VASP 6.6.1 calculations at the PBEsol level supplied the maximum zone-centre phonon frequency without LO shift, minimum optical phonon frequency, effective electron mass and band gap of the 7 crystals that contain magnesium collected here.

| crystal | max. phonon at Γ, no LO shift (cm⁻¹) | min. optical phonon at Γ (cm⁻¹) | electron mass (mₑ) | band gap (eV) |
|---|---|---|---|---|
| Mg4Te3Se (P3m1) | 301.25 | 30 | 0.198 | 1.9 |
| MgZn4SeS4 (R3m) | 387.43 | 39 | 0.164 | 1.6 |
| Mg4CdS5 (R3m) | 398.29 | 38 | 0.240 | 2.2 |
| Mg4TiSnO8 (F-43m) | 735.77 | 161 | 0.346 | 3.0 |
| CsKMgTe2 (P-4m2) | 226.09 | 52 | 0.248 | 1.3 |
| Mg3Cd3P4 (P-42m) | 346.27 | −50 | 0.072 | 0.4 |
| NaMgHBr2 (P2/m) | 1516.75 | 58 | 0.363 | 3.5 |

The largest effective electron mass in the table belongs to NaMgHBr2, at 0.363 mₑ, and the smallest effective electron mass to Mg3Cd3P4, at 0.072 mₑ. In most rows, minimum optical phonon frequency and effective electron mass move together: a higher minimum optical phonon frequency usually comes with a larger effective electron mass. MgZn4SeS4 and Mg4Te3Se do not fit the pattern. The minimum optical phonon frequency of MgZn4SeS4, 39 cm⁻¹, is higher than that of Mg4Te3Se, 30 cm⁻¹, but its effective electron mass is smaller: 0.164 mₑ versus 0.198 mₑ.

Where the table lists a frequency below zero, the frequency is in fact imaginary. The structure in this form is therefore not stable.